Calculations with PET-OMAD-S in UPET were carried out for 9 crystals of space group P3m1. The resulting elastic constant C11, bulk modulus and elastic constant C44 are summarized in the table.

| crystal | C11 (GPa) | bulk modulus (GPa) | C44 (GPa) |
|---|---|---|---|
| HfVWC3 | 516 | 289.5 | 209.75 |
| B3P2N | 359 | 198.2 | 147.32 |
| HfMoSi | 197 | 147.1 | 69.09 |
| Al6AsP5 | 144 | 80.2 | 36.87 |
| TiGeSnC | 112 | 89.8 | 26.37 |
| In3SbPN | 85 | 62.6 | 18.56 |
| Zn3Hg3Se5S | 75 | 55.5 | 17.26 |
| CdHgS2 | 81 | 59.3 | 12.44 |
| TaGe2Sn | 65 | 54.6 | 3.76 |

Crystals with a higher elastic constant C11 tend to have a higher bulk modulus as well. The tendency does not hold for Al6AsP5 and TiGeSnC. With an elastic constant C11 of 144 GPa, Al6AsP5 exceeds TiGeSnC (112 GPa), but its bulk modulus, 80.2 GPa, is lower than that of TiGeSnC, 89.8 GPa.